Electron affinity and surface energy in films with (010) faces, calculated values

We tabulate the electron affinity and surface energy for 7 films with (010) faces. Every entry was calculated. The method is LDA, and the program is CP2K.

| crystal | crystal structure | film | electron affinity (eV) | surface energy (J/m²) |
|---|---|---|---|---|
| GeSnS2(010) | Cm | 3.9 Å | 4.0 | 0.30 |
| SnS(010) | Pnma | 4.0 Å | 4.2 | 0.46 |
| AlGa2In2As5(010) | Cm | 4.1 Å | 3.7 | 0.62 |
| Ga2S3(010) | Cc | 12.6 Å | 4.6 | 0.66 |
| AlIn2P3(010) | Cc | 10.5 Å | 4.0 | 0.78 |
| GaIn2P3(010) | Imm2 | 12.1 Å | 4.2 | 0.83 |
| AlB2N3(010) | Cm | 5.3 Å | 2.9 | 1.70 |

Of all crystals here, Ga2S3(010) has the largest electron affinity. Its value is 4.6 eV. The smallest electron affinity is that of AlB2N3(010), at 2.9 eV. There is no clear trend of the surface energy with the electron affinity in this table. The mean electron affinity is 3.5 eV for the 3 crystals that contain aluminium. It is 4.2 eV for the others.